**Crystals that contain calcium: Young's modulus and Poisson's ratio**

The table lists the Young's modulus and Poisson's ratio of 13 crystals that contain calcium, calculated with PBE in VASP.

\begin{tabular}{lrr}
\hline
crystal & Young's modulus (GPa) & Poisson's ratio \\
\hline
BaCaSn2O6 (Fm-3m) & 217.7 & 0.2432 \\
Ca4SO3 (Pm-3m) & 144.2 & 0.2090 \\
CaTiSeO2 (P3m1) & 102.5 & 0.3295 \\
Ca2OsH6 (Fm-3m) & 100.4 & 0.2176 \\
Ca3GeN (Pm-3m) & 92.2 & 0.2234 \\
Ba2CaMoO6 (I4/m) & 90.0 & 0.3636 \\
CaCdF4 (Pmmn) & 86.7 & 0.3325 \\
CaZn3O4 (Amm2) & 72.0 & 0.3801 \\
Sr2CaMgC4O12 (Pm) & 70.8 & 0.3275 \\
CaCdPCl (Pmm2) & 55.8 & 0.2675 \\
BaCa2AsP (P4mm) & 25.1 & 0.3500 \\
CaZnCdS3 (P3m1) & 18.1 & 0.4385 \\
Ca2Cd2SbAsI2 (Fmm2) & 10.5 & 0.3892 \\
\hline
\end{tabular}

A higher Poisson's ratio is, for most entries, accompanied by a lower Young's modulus. This does not apply to every pair. Ba2CaMoO6 has a higher Poisson's ratio than CaCdPCl (0.3636 and 0.2675) and nevertheless a higher Young's modulus (90.0 GPa and 55.8 GPa). With 0.4385, CaZnCdS3 has the highest Poisson's ratio of all entries, whereas the Poisson's ratio of Ca4SO3, 0.2090, is the lowest.